## Exercise: comparing electron affinity, minimum direct gap and ionisation energy across films that contain oxygen

The values in the table are not measured but calculated: electron affinity, minimum direct gap and ionisation energy for 10 films that contain oxygen, obtained with PBEsol+U in SIESTA. The atomic positions and cell shapes come from an earlier relaxation with PBEsol.

```
crystal	crystal structure	film	electron affinity (eV)	minimum direct gap (eV)	ionisation energy (eV)
TiSiO4(100)	Cmmm	9.4 Å	6.47	1.1	7.6
TiO2(110)	P4_2/mnm	9.7 Å	5.61	1.7	7.3
TiSnO4(100)	Pmn2_1	7.7 Å	4.55	1.4	6.0
AlInCu2O4(11-20)	P-3m1	6.1 Å	4.30	0.8	5.1
AlCuO2(100)	Pna2_1	13.0 Å	4.20	1.4	5.3
TiGe2O6(001)	C2	17.3 Å	4.16	3.9	8.0
ZrTiO4(010)	P2/c	5.1 Å	3.99	3.9	7.9
ScInCu2O4(010)	C2/m	4.9 Å	3.64	0.9	4.5
HfTiO4(100)	Pmn2_1	5.8 Å	3.10	4.4	7.5
MgTi2O5(001)	Cmcm	10.0 Å	3.07	3.1	5.8
```

On the whole, a higher ionisation energy goes with a larger minimum direct gap in this table. Not every pair follows this. Although TiSiO4(100) has a higher ionisation energy than MgTi2O5(001) (7.6 eV against 5.8 eV), its minimum direct gap is smaller (1.1 eV against 3.1 eV). Splitting the table helps: the 7 crystals that contain titanium average 7.2 eV in ionisation energy, while the others average 5.0 eV.